# Volume per atom and formation energy across crystals of space group P-43m

Take 12 crystals of space group P-43m. Their volume per atom and formation energy were worked out with PBE in GPAW, and that is what the table shows.

```
crystal,volume per atom (Å³),formation energy (eV/atom)
In4Sb3N,30.02,0.12
Y4Sb2S3,33.94,-1.06
Si7C,17.59,0.18
Si5C3,12.76,0.17
Ti4GeC3,15.42,0.01
In4Sb3P,33.45,-0.13
In4Sb3As,34.37,-0.15
Y4Sb2Te3,40.84,-0.78
Fe4C,11.44,0.51
AlB3P4,13.97,-0.22
Mo3SiC4,12.32,0.43
SiGe4C3,14.60,0.56
```

Looking across the table, a higher formation energy tends to come with a smaller volume per atom. Compare In4Sb3N with AlB3P4. The formation energy is higher for In4Sb3N (0.12 eV/atom against -0.22 eV/atom), but the volume per atom of In4Sb3N is larger (30.02 Å³ against 13.97 Å³). The series In4Sb3N 0.12 eV/atom, In4Sb3P -0.13 eV/atom, In4Sb3As -0.15 eV/atom swaps a single element for the next one down its group, and the formation energy goes down each time. If you split the table, the 6 crystals that contain carbon come to a mean formation energy of 0.31 eV/atom, and the rest to -0.37 eV/atom. Of all the crystals here, the formation energy is highest for SiGe4C3 (0.56 eV/atom) and lowest for Y4Sb2S3 (-1.06 eV/atom).

Keep in mind that PBE usually overestimates volumes slightly, so the densities it gives are slightly too low.